# Density of states near the Fermi level and outward shift of the neighbours, calculated for point defects in crystals that contain silicon

Calculated values of density of states near the Fermi level and outward shift of the neighbours are given for 12 point defects in crystals that contain silicon. The calculations used PBE in VASP.

| crystal | crystal structure | defect | DOS within 0.4 eV of the Fermi level (states/eV per atom) | mean outward shift of neighbours (Å) |
|---|---|---|---|---|
| Si7C | P-43m | Si-on-C antisite, cell of 32 atoms | 0.05 | 0.357 |
| Si2GeC | P3m1 | Si-on-Ge antisite (site 1 of 3), cell of 36 atoms | 0.19 | −0.038 |
| Si7C3 | R3m | C vacancy (site 3 of 3), cell of 29 atoms | 0.20 | −0.243 |
| CoNiSi4 | R-3m | Si-on-Ni antisite, cell of 24 atoms | 0.28 | 0.093 |
| ZrTa2Si6 | C222 | Zr vacancy, cell of 35 atoms | 0.29 | −0.108 |
| Pt2Si3 | P6_3/mmc | Si vacancy (6-fold site), cell of 39 atoms | 0.30 | 0.078 |
| Ta2NbSi6 | C222 | Si-on-Ta antisite, cell of 36 atoms | 0.33 | 0.002 |
| Hf4SiCN2 | C2/m | Si-on-N antisite, cell of 24 atoms | 0.35 | 0.094 |
| TaSiC2 | P3m1 | Si vacancy (site 1 of 2), cell of 31 atoms | 0.36 | 0.218 |
| TiNbSi4 | Amm2 | Ti-on-Nb antisite, cell of 30 atoms | 0.39 | −0.028 |
| WSiC2 | P6_3mc | C vacancy (next to 1 Si and 3 W), cell of 31 atoms | 0.40 | 0.051 |
| HfTiTa2Si8 | Pm | Ta-on-Si antisite (site 3 of 8), cell of 24 atoms | 0.44 | 0.089 |

Values of density of states near the Fermi level range from 0.05 states/eV per atom for the Si-on-C antisite in Si7C to 0.44 states/eV per atom for the Ta-on-Si antisite in HfTiTa2Si8. No clear link between the density of states near the Fermi level and the outward shift of the neighbours appears in these data.